Using the unnamed code at the PBEsol level, we calculated the density of states near the Fermi level, distance to the site's neighbours and change in volume per atom of 7 point defects in crystals that contain copper. The values are listed below.

```
crystal    crystal structure                      defect  DOS within 0.4 eV of the Fermi level (states/eV per atom)  mean distance to neighbours (Å)  change in volume (%)
NiCuS2                  P3m1  Zn-doped, cell of 36 atoms                                                       0.49                            2.348                   1.1
NiCu2Ag               P2_1/m                    6.25% Li                                                       0.58                            2.570                   0.2
Ni3Cu3Sb2              P-4m2  Ge-doped, cell of 32 atoms                                                       0.53                            2.577                  -1.6
Cu3BiSe4               I-42m  Sn-doped, cell of 32 atoms                                                       0.52                            2.603                  -1.0
Cu3Sn               P6_3/mmc                    5.56% Co                                                       0.36                            2.663                  -0.8
Al5Cu3Ru2               C2/m                      10% Ge                                                       0.31                            2.738                   0.3
NiCuAgSn                  Pm                    12.5% In                                                       0.43                            2.847                   1.7
```

- Of the crystals in the table, NiCu2Ag with 6.25% Li has the highest density of states near the Fermi level (0.58 states/eV per atom) and Al5Cu3Ru2 with 10% Ge the lowest density of states near the Fermi level (0.31 states/eV per atom).
- There is a general tendency for the distance to the site's neighbours to fall as the density of states near the Fermi level rises: a higher density of states near the Fermi level mostly goes with a smaller distance to the site's neighbours.
- The trend does not hold everywhere. Compare Ge-doped Ni3Cu3Sb2 and Zn-doped NiCuS2, with a density of states near the Fermi level of 0.53 states/eV per atom and 0.49 states/eV per atom respectively. Although Ge-doped Ni3Cu3Sb2 has the higher density of states near the Fermi level, its distance to the site's neighbours of 2.577 Å is larger than the 2.348 Å found for Zn-doped NiCuS2.
- The mean density of states near the Fermi level is 0.51 states/eV per atom among the 4 crystals that contain nickel and 0.40 states/eV per atom among the remainder.